### The formation energy and elastic constant C44 of crystals that contain cobalt, as calculated

Below, the formation energy and elastic constant C44 are listed for 14 crystals that contain cobalt. These values were obtained from calculations with SevenNet-0 in SevenNet.

\begin{tabular}{lrr}
\hline
crystal & formation energy (eV/atom) & C44 (GPa) \\
\hline
MnCoNi6 (P4/mmm) & 0.01 & 86.0 \\
CoNiCu (P3m1) & 0.08 & 35.4 \\
CoNiPd2 (P-6m2) & 0.09 & 41.9 \\
Al3CoCu (P3m1) & -0.42 & 37.6 \\
Co2NiRuSi8 (R3m) & -0.44 & 13.9 \\
TiAlCoRu (F-43m) & -0.75 & 73.3 \\
TiAl2CoNi2 (P3m1) & -0.66 & 34.9 \\
CdCo2Si (P4/mmm) & -0.23 & 44.6 \\
AlCo3C (Pm-3m) & -0.27 & 72.0 \\
NbMnAlCo (F-43m) & -0.39 & 75.9 \\
GaCo3Cu4 (P3m1) & 0.08 & 27.3 \\
CoSi (P2\_13) & -0.63 & 96.8 \\
CoCuW8Si2 (P422) & -0.09 & 73.4 \\
Nb3Co12Mo (P4/mmm) & -0.12 & 76.3 \\
\hline
\end{tabular}

Of all crystals listed, CoNiPd2 has the highest formation energy, at 0.09 eV/atom, and TiAlCoRu the lowest, at −0.75 eV/atom. No clear relation between the elastic constant C44 and the formation energy can be seen in this table.